For 16 films with (100) faces that contain nitrogen, I ran PBE calculations in Quantum ESPRESSO and collected the mean nearest-neighbour distance and minimum direct gap in the table below.

```
crystal         crystal structure    film  mean nearest-neighbour distance (Å)  minimum direct gap (eV)
GaAlN2(100)                Pmn2_1   7.9 Å                                 1.87                     2.12
YSc2InN4(100)               I-4m2   7.0 Å                                 2.24                     0.77
YAl3N4(100)                  C2/m  19.8 Å                                 2.00                     1.21
ScIn2N3(100)               Cmc2_1   5.3 Å                                 2.08                     1.01
Al4N3F3(100)                   C2   8.2 Å                                 1.86                     2.44
Al2PN(100)                  P-4m2  16.0 Å                                 2.06                     1.27
YAlGaN3(100)                 P2_1   5.1 Å                                 1.92                     1.54
MgGeN2(100)                Pna2_1   5.6 Å                                 1.84                     1.54
Al2GaInN4(100)                I-4  11.5 Å                                 1.90                     0.57
SrSnN2(100)                P4/nmm   8.0 Å                                 2.19                     0.26
Sc5AlN6(100)                 C2/m  13.4 Å                                 2.16                     0.16
MgSiN2(100)                Pna2_1  13.3 Å                                 1.80                     2.31
Ga3As2N(100)                 Imm2   3.8 Å                                 2.07                     2.10
InAlN2(100)                Pna2_1  14.4 Å                                 1.93                     1.11
YSc4N5(100)                  C2/m   9.4 Å                                 2.10                     0.69
Li2CN2(100)                I4/mmm   7.4 Å                                 1.55                     3.58
```

The minimum direct gap and the mean nearest-neighbour distance tend to move in opposite directions in this table. Compare Ga3As2N(100) with Al2GaInN4(100): at 2.10 eV against 0.57 eV, the minimum direct gap of Ga3As2N(100) is larger, while its mean nearest-neighbour distance of 2.07 Å is larger than the 1.90 Å of Al2GaInN4(100). The extremes of the minimum direct gap are Li2CN2(100) at 3.58 eV and Sc5AlN6(100) at 0.16 eV.